For 9 crystals that contain indium, the table gives the mean nearest-neighbour distance and density as PBEsol calculations in the unnamed code yield them. The calculations play no part in the mean atomic mass, which the formula already gives.

```json
[
  {"crystal": "InAu3", "structure": "Pmmn", "mean nearest-neighbour distance (Å)": 2.90, "mean atomic mass (u)": 176.43, "density (g/cm³)": 16.4},
  {"crystal": "InAu2Bi", "structure": "P-6m2", "mean nearest-neighbour distance (Å)": 2.81, "mean atomic mass (u)": 179.44, "density (g/cm³)": 12.7},
  {"crystal": "In2AuSb3", "structure": "P-3m1", "mean nearest-neighbour distance (Å)": 2.89, "mean atomic mass (u)": 131.98, "density (g/cm³)": 8.4},
  {"crystal": "AlInCu2O4", "structure": "P2/m", "mean nearest-neighbour distance (Å)": 1.88, "mean atomic mass (u)": 41.61, "density (g/cm³)": 5.9},
  {"crystal": "In2CuAsSe2", "structure": "I-4m2", "mean nearest-neighbour distance (Å)": 2.51, "mean atomic mass (u)": 87.67, "density (g/cm³)": 5.7},
  {"crystal": "Ga3InSb4", "structure": "P3m1", "mean nearest-neighbour distance (Å)": 2.67, "mean atomic mass (u)": 101.38, "density (g/cm³)": 5.6},
  {"crystal": "Sc4GaInN6", "structure": "Cmmm", "mean nearest-neighbour distance (Å)": 2.20, "mean atomic mass (u)": 37.37, "density (g/cm³)": 5.6},
  {"crystal": "AlIn2BSb4", "structure": "Cm", "mean nearest-neighbour distance (Å)": 2.52, "mean atomic mass (u)": 94.31, "density (g/cm³)": 5.5},
  {"crystal": "Al2InBN4", "structure": "P-42m", "mean nearest-neighbour distance (Å)": 1.77, "mean atomic mass (u)": 29.45, "density (g/cm³)": 4.8}
]
```

The mean nearest-neighbour distance ranges from 1.77 Å for Al2InBN4 to 2.90 Å for InAu3. On the whole, the mean atomic mass grows with the mean nearest-neighbour distance: where the mean nearest-neighbour distance is larger, the mean atomic mass is mostly higher too. InAu3 and InAu2Bi run against this trend: InAu3 has the larger mean nearest-neighbour distance (2.90 Å against 2.81 Å), yet its mean atomic mass is lower, 176.43 u against 179.44 u.